# Table of crystals that contain vanadium with volume per atom, density and formation energy

The table holds 6 crystals that contain vanadium. It lists their volume per atom, density and formation energy. Quantum ESPRESSO 7.5 was used to compute these with PBEsol. The mean atomic mass does not come from the calculations. The formula fixes it.

| crystal | structure | volume per atom (Å³) | density (g/cm³) | formation energy (eV/atom) | mean atomic mass (u) |
|---|---|---|---|---|---|
| NbV2N3 | P-62m | 9.87 | 6.641 | -1.2518 | 39.5 |
| Nb4VRuN6 | P3m1 | 10.03 | 8.381 | -0.8984 | 50.6 |
| VSi5C6 | P-4m2 | 10.50 | 3.472 | -0.1258 | 22.0 |
| V3Ni8Mo | C2/m | 11.20 | 8.873 | -0.2221 | 59.9 |
| BiVO4 | I4_1/a | 12.58 | 7.125 | -2.0218 | 54.0 |
| Ti2NbVSi8 | Amm2 | 13.80 | 4.655 | -0.5498 | 38.7 |

The density mostly grows with the mean atomic mass. A few crystals may break this pattern. An exception: BiVO4 has a mean atomic mass of 54.0 u, above the 50.6 u of Nb4VRuN6. Its density, 7.125 g/cm³, is lower than the 8.381 g/cm³ of Nb4VRuN6. Density is mean atomic mass over volume per atom. The atoms of BiVO4 are heavier than those of Nb4VRuN6. But they take up more room, 12.58 Å³ against 10.03 Å³. The larger volume wins. Hence BiVO4 is the less dense crystal. The highest density belongs to V3Ni8Mo, with 8.873 g/cm³. The lowest belongs to VSi5C6, with 3.472 g/cm³.